## Distance to the site's neighbours and change in volume per atom of point defects in crystals that contain aluminium

Values of distance to the site's neighbours and change in volume per atom were computed with PET-MAD-S 1.6 in UPET for 15 point defects in crystals that contain aluminium. They are listed below.

| crystal | crystal structure | defect | mean distance to neighbours (Å) | change in volume (%) |
|---|---|---|---|---|
| Nb3Al | Pm-3n | 25% Zn | 2.90 | -0.6 |
| Al3Ag | C2/m | Cd-doped, cell of 36 atoms | 2.88 | 0.6 |
| ThAlRh | P-62m | Co-doped, cell of 27 atoms | 2.71 | -0.8 |
| LaAlO3 | R-3c | 25% Sr | 2.69 | -0.2 |
| LiAl | Fd-3m | 12.5% Zn | 2.67 | -2.2 |
| AlP | wurtzite | 6.25% Te | 2.65 | 2.1 |
| AlRu | CsCl type | Ir-doped, cell of 32 atoms | 2.60 | 0.1 |
| AlGa10InAs2P10 | P1 | Se-doped, cell of 24 atoms | 2.53 | 1.4 |
| AlInP2 | P-4m2 | 10% Sn | 2.52 | 0.0 |
| AlAgS2 | P3m1 | 25% Se | 2.49 | 4.0 |
| Ga3AlAs4 | Amm2 | 12.5% Ge | 2.41 | 0.0 |
| Sc3AlIn2N6 | Cm | 16.7% O | 2.30 | 0.6 |
| AlGa5P6 | Cm | 6.67% Si | 2.29 | -0.6 |
| Al2InN3 | Cmc2_1 | 16.7% O | 1.98 | 0.2 |
| Al2PN | R3m | Si-doped, cell of 52 atoms | 1.79 | -0.2 |

No clear relation between the distance to the site's neighbours and the change in volume per atom can be seen in this table. For the 3 crystals that contain nitrogen, the mean distance to the site's neighbours is 2.02 Å. The rest have a mean of 2.61 Å. Of all crystals in the table, Nb3Al with 25% Zn has the largest distance to the site's neighbours, at 2.90 Å. Si-doped Al2PN has the smallest, at 1.79 Å.